Sheets that contain oxygen, ionisation energy, electron affinity and minimum direct gap

Calculated ionisation energy, electron affinity and minimum direct gap for 11 sheets that contain oxygen (rVV10, VASP).

| crystal | form | ionisation energy (eV) | electron affinity (eV) | minimum direct gap (eV) |
|---|---|---|---|---|
| HfW2O8 | single layer | 9.014 | 5.3 | 3.8 |
| ZnWO4 | 2 layers | 7.680 | 4.5 | 3.4 |
| Al2Si4O11 | 2 layers | 7.083 | 3.1 | 4.0 |
| AuHO2 | 2 layers | 6.694 | 5.4 | 1.6 |
| PbSeO3 | 2 layers | 6.025 | 3.0 | 3.1 |
| NbBr2O | single layer | 5.839 | 5.0 | 1.0 |
| SnO | 2 layers | 5.312 | 3.2 | 2.4 |
| CaCl2O4 | 2 layers | 4.898 | 2.5 | 2.4 |
| PdPtTe4O10 | 2 layers | 4.561 | 4.1 | 0.5 |
| PbO | 2 layers | 4.471 | 2.6 | 2.1 |
| CoAuH4O4 | 2 layers | 3.647 | 3.4 | 0.8 |

Range of minimum direct gap: from 0.5 eV for PdPtTe4O10 up to 4.0 eV for Al2Si4O11. Most crystals with a higher ionisation energy have a larger minimum direct gap too, but the trend is not strict. Against the trend, AuHO2 has a minimum direct gap of 1.6 eV, smaller than the 2.4 eV of SnO, even though its ionisation energy of 6.694 eV is higher than the 5.312 eV of SnO.